The table lists the Fermi velocity and density of states near the Fermi level of 11 crystals of four elements, calculated with LDA in FLEUR. The structures used here come from an earlier relaxation with PBEsol. Unlike the calculated properties, the mean atomic mass requires nothing beyond the formula.

| crystal | structure | mean Fermi velocity (×10⁵ m/s) | mean atomic mass (u) | DOS within 0.2 eV of the Fermi level (states/eV per atom) |
|---|---|---|---|---|
| CdHgTeSe | R3m | 5.43 | 129.9 | 0.52 |
| TaAlNiIr | P4mm | 4.93 | 114.7 | 0.55 |
| TaAlAgRu | I-4m2 | 3.21 | 104.2 | 0.94 |
| MnFePdPt | P4mm | 3.47 | 103.1 | 0.87 |
| TiTaAlRu | Pmmm | 3.87 | 89.2 | 0.87 |
| ZrAlCuAg | P4mm | 4.40 | 72.4 | 0.63 |
| TiAlAgRu | I-4m2 | 3.42 | 70.9 | 0.67 |
| MnFeCoPd | Pmmm | 2.76 | 69.0 | 1.05 |
| TiNbGeC | R3m | 4.31 | 56.4 | 0.57 |
| NbCrSiC | Pmm2 | 2.37 | 46.2 | 0.67 |
| BAsPN | P3m1 | 3.88 | 32.7 | 0.41 |

Crystals with a higher Fermi velocity tend to have a lower density of states near the Fermi level. The tendency does not hold for TaAlNiIr and BAsPN. The Fermi velocity of TaAlNiIr, 4.93 ×10⁵ m/s, is higher than that of BAsPN, 3.88 ×10⁵ m/s, but its density of states near the Fermi level, 0.55 states/eV per atom, is higher than the 0.41 states/eV per atom of BAsPN. The Fermi velocity is highest for CdHgTeSe (5.43 ×10⁵ m/s) and lowest for NbCrSiC (2.37 ×10⁵ m/s).